The table below lists the substitution energy and maximum gap near the Fermi level of 8 aluminium-doped crystals, all calculated with PBEsol in Quantum ESPRESSO.

\begin{tabular}{lrrrr}
\hline
crystal & crystal structure & defect & substitution energy (eV) & max. gap near the Fermi level (eV) \\
\hline
ZrHfSi2O8 & I-4m2 & Al-doped, cell of 36 atoms & 3.0 & 4.67 \\
Mg2TiGeO6 & R3 & Al-doped, cell of 40 atoms & 3.0 & 3.37 \\
SiC & P6\_3mc & Al-doped, cell of 48 atoms & 1.8 & 1.72 \\
Si2CO2 & – & Al-doped, sheet, cell of 20 atoms & 1.2 & 1.69 \\
Si3SnO8 & Pmmm & Al-doped, cell of 36 atoms & 1.1 & 3.13 \\
Ga4SnO8 & C2/m & Al-doped, cell of 26 atoms & -2.7 & 2.31 \\
InGaZnO4 & R3m & Al-doped, cell of 28 atoms & -2.8 & 1.32 \\
ZnO & zinc blende & Al-doped, cell of 32 atoms & -3.1 & 0.68 \\
\hline
\end{tabular}

Crystals with a larger maximum gap near the Fermi level mostly have a higher substitution energy as well, though not in every case. This does not hold for Al-doped Si3SnO8 and Al-doped SiC, though: the maximum gap near the Fermi level of Al-doped Si3SnO8 is larger (3.13 eV compared with 1.72 eV), yet its substitution energy is lower than that of Al-doped SiC (1.1 eV compared with 1.8 eV). The maximum gap near the Fermi level runs from 0.68 eV for Al-doped ZnO up to 4.67 eV for Al-doped ZrHfSi2O8. All defects here are neutral. Their energies are for atoms exchanged with the pure elements.